I ran PBE+U calculations in VASP for 11 crystals that contain lithium and collected their band gap on the k-point mesh, formation energy, volume per atom and maximum atomic spin moment in the table below. A gap below 0.1 eV counts as zero.

<table>
<tr><th>crystal</th><th>gap on the k-point mesh (eV)</th><th>formation energy (eV/atom)</th><th>volume per atom (Å³)</th><th>max. spin moment of an atom (μB)</th></tr>
<tr><td>Li4FeCu3F12 (P-1)</td><td>0.00</td><td>-2.480</td><td>10.94</td><td>4.41</td></tr>
<tr><td>Li4Fe2O5 (C2/c)</td><td>2.35</td><td>-1.837</td><td>13.97</td><td>4.15</td></tr>
<tr><td>LiVPtO4 (Imma)</td><td>1.47</td><td>-1.906</td><td>11.48</td><td>1.89</td></tr>
<tr><td>Li2VSiO5 (P4/nmm)</td><td>2.41</td><td>-2.775</td><td>10.36</td><td>1.03</td></tr>
<tr><td>LiEu4B3N6 (Im-3m)</td><td>0.46</td><td>-1.241</td><td>14.73</td><td>6.72</td></tr>
<tr><td>LiCrGe3O8 (Pc)</td><td>2.10</td><td>-2.090</td><td>13.50</td><td>2.91</td></tr>
<tr><td>Li2VMo2O8 (P1)</td><td>1.26</td><td>-2.243</td><td>10.65</td><td>1.89</td></tr>
<tr><td>LiEuB3S6 (Cc)</td><td>2.29</td><td>-1.172</td><td>21.54</td><td>6.74</td></tr>
<tr><td>Li3Mn3O4F4 (C2/m)</td><td>0.92</td><td>-2.555</td><td>11.02</td><td>3.93</td></tr>
<tr><td>Li2MnNiF7 (Imma)</td><td>1.49</td><td>-2.740</td><td>11.93</td><td>3.85</td></tr>
<tr><td>LiTi2CoF11 (C2/m)</td><td>2.35</td><td>-3.368</td><td>12.47</td><td>2.81</td></tr>
</table>

As a rule in this table, a larger maximum atomic spin moment goes together with a larger volume per atom. An exception is Li4FeCu3F12: its maximum atomic spin moment is larger than that of LiCrGe3O8 (4.41 μB against 2.91 μB), yet its volume per atom is smaller (10.94 Å³ against 13.50 Å³).

Similar maximum atomic spin moment does not mean similar volume per atom here: LiEu4B3N6 (6.72 μB, 14.73 Å³) and LiEuB3S6 (6.74 μB, 21.54 Å³). Mean volume per atom: 10.83 Å³ for the 3 crystals that contain vanadium, 13.76 Å³ for the others. Of all entries, LiEuB3S6 comes out with the largest volume per atom (21.54 Å³). The smallest volume per atom is that of Li2VSiO5, at 10.36 Å³.